**Table of minimum direct gap and ionisation energy for films that contain yttrium**

The table covers 13 films that contain yttrium. Its columns give the minimum direct gap and ionisation energy. Every value comes from a calculation with r2SCAN in VASP 6.6.1.

| crystal | crystal structure | film | minimum direct gap (eV) | ionisation energy (eV) |
|---|---|---|---|---|
| YNbO4(010) | C2/c | 5.5 Å | 4.55 | 7.4 |
| Y2HfO5(001) | Cmcm | 16.1 Å | 3.77 | 4.6 |
| Cs2YAgF6(110) | Fm-3m | 6.6 Å | 3.72 | 6.4 |
| YAuO2(10-10) | P6_3/mmc | 6.1 Å | 3.31 | 5.8 |
| YVO4(001) | I4_1/a | 8.3 Å | 3.09 | 7.6 |
| LaY3O6(11-20) | P3m1 | 5.6 Å | 3.08 | 4.1 |
| Ba2YNbO6(110) | Fm-3m | 9.0 Å | 2.72 | 5.5 |
| Ba2YTaO6(110) | Fm-3m | 6.0 Å | 2.68 | 5.2 |
| YH2Cl(11-20) | P6/mmm | 7.6 Å | 2.31 | 5.5 |
| NaYS2(11-20) | R-3m | 6.0 Å | 2.04 | 4.7 |
| YSc4N5(100) | C2/m | 9.4 Å | 0.92 | 3.9 |
| YSc5N6(010) | Cmmm | 20.4 Å | 0.35 | 4.0 |
| YPtSb(110) | half-Heusler | 4.6 Å | 0.23 | 3.5 |

In most pairs of crystals, the one with the larger minimum direct gap also has the higher ionisation energy. Y2HfO5(001) is an exception. Its minimum direct gap is larger than that of Ba2YNbO6(110), 3.77 eV against 2.72 eV. Yet its ionisation energy is lower, 4.6 eV against 5.5 eV. Y2HfO5(001) and Cs2YAgF6(110) have nearly the same minimum direct gap, 3.77 eV and 3.72 eV. Their ionisation energy differs clearly, 4.6 eV against 6.4 eV. The ionisation energy is highest for YVO4(001) and lowest for YPtSb(110). The values are 7.6 eV and 3.5 eV.